## Calculated volume per atom and density of crystals of space group P-4m2

The table lists the volume per atom and density of 8 crystals of space group P-4m2. All values were calculated with PBEsol in VASP.

| crystal | volume per atom (Å³) | density (g/cm³) |
|---|---|---|
| Zr3SiO8 | 10.60 | 5.61 |
| TiTaC2 | 13.33 | 7.87 |
| SiPbC2 | 13.73 | 7.84 |
| Zr2ZnCuSi4 | 15.32 | 5.74 |
| Ni2PBr | 16.71 | 5.67 |
| MgBeSe2 | 21.21 | 3.74 |
| Mg3CdTe4 | 33.60 | 4.30 |
| Cs2Pb2Br3Cl3 | 37.97 | 4.49 |

The volume per atom tends to fall as the density rises. It is mostly smaller where the density is higher. SiPbC2 is an exception. Its density is higher than that of Zr3SiO8, 7.84 g/cm³ against 5.61 g/cm³. Yet its volume per atom is larger, 13.73 Å³ against 10.60 Å³. Density is mean atomic mass divided by volume per atom. SiPbC2 has the larger volume per atom. Its mean atomic mass is also higher, 64.8 u against 35.8 u for Zr3SiO8. The mass difference is large enough to make SiPbC2 the denser crystal.